## Net spin moment per atom, density of states near the Fermi level and mean nearest-neighbour distance of films with (10-10) faces

The table below lists the net spin moment per atom, density of states near the Fermi level and mean nearest-neighbour distance of 15 films with (10-10) faces, calculated with PBE in VASP.

| crystal | crystal structure | film | net moment per atom (μB) | DOS within 0.2 eV of the Fermi level (states/eV per atom) | mean nearest-neighbour distance (Å) |
|---|---|---|---|---|---|
| MnCdTe2(10-10) | P-3m1 | 11.0 Å | 1.215 | 0.328 | 2.91 |
| Ti4Ag(10-10) | – | 13 Å, Ag at the surface | 0.209 | 1.030 | 2.84 |
| Mn3Bi2P(10-10) | – | 11 Å, P at the surface | 1.789 | 0.500 | 2.71 |
| Cr3Sb2P(10-10) | – | 10 Å, P at the surface | 1.461 | 0.603 | 2.62 |
| FePd(10-10) | R-3m | 5.5 Å | 1.665 | 0.952 | 2.53 |
| NiPt(10-10) | R-3m | 6.3 Å | 0.551 | 1.681 | 2.51 |
| NiPd(10-10) | P-3m1 | 4.7 Å | 0.536 | 1.868 | 2.48 |
| Ni2Pd(10-10) | CdI2 type | 6.9 Å | 0.600 | 1.659 | 2.45 |
| FeSe(10-10) | NiAs type | 9.9 Å | 1.246 | 1.101 | 2.44 |
| Ni(10-10) | hcp | 4.3 Å | 0.707 | 2.085 | 2.42 |
| FeNi(10-10) | R-3m | 4.4 Å | 1.784 | 1.184 | 2.41 |
| ZnCo(10-10) | NiAs type | 4.5 Å | 0.723 | 0.959 | 2.41 |
| Ta4V2C3(10-10) | – | 8 Å, V at the surface | 0.347 | 0.693 | 2.11 |
| Hf2CrN3(10-10) | P-3m1 | 8.2 Å | 0.231 | 0.368 | 2.05 |
| MnZn3O4(10-10) | – | 11 Å, Mn at the surface | 0.619 | 0.063 | 1.96 |

The net spin moment per atom and the density of states near the Fermi level appeared unrelated for this set. The density of states near the Fermi level was highest for Ni(10-10) (2.085 states/eV per atom) and lowest for MnZn3O4(10-10) (0.063 states/eV per atom). A mean density of states near the Fermi level of 1.695 states/eV per atom was found for the 5 crystals that contain nickel, compared with 0.660 states/eV per atom for the remainder.